### Elastic constant C33 and maximum zone-centre phonon frequency without LO shift for crystals that contain indium

The table lists 9 crystals that contain indium with their elastic constant C33 and maximum zone-centre phonon frequency without LO shift, calculated with SevenNet-l3i5 in SevenNet.

| crystal | structure | C33 (GPa) | max. phonon at Γ, no LO shift (cm⁻¹) |
|---|---|---|---|
| AlInCdO4 | R3m | 277 | 652.90 |
| GaIn2SbN2 | P3m1 | 65 | 471.15 |
| MgAlInO4 | R3m | 248 | 670.48 |
| CuInS2 | P6_3/mmc | 198 | 428.11 |
| Ca3In2 | P4/mbm | 31 | 156.87 |
| Al2GaIn2P5 | R3m | 138 | 417.01 |
| Mg3AlInO6 | R3m | 223 | 691.33 |
| In4Ni | I4/mmm | 64 | 126.66 |
| Mg3In2O5F2 | I4/mmm | 166 | 700.13 |

Mg3In2O5F2 has the highest maximum zone-centre phonon frequency without LO shift (700.13 cm⁻¹) and In4Ni the lowest maximum zone-centre phonon frequency without LO shift (126.66 cm⁻¹). The elastic constant C33 and the maximum zone-centre phonon frequency without LO shift tend to increase together. AlInCdO4 and Mg3In2O5F2 run against this. AlInCdO4 has the higher elastic constant C33 (277 GPa against 166 GPa), but its maximum zone-centre phonon frequency without LO shift, 652.90 cm⁻¹, is lower than the 700.13 cm⁻¹ of Mg3In2O5F2.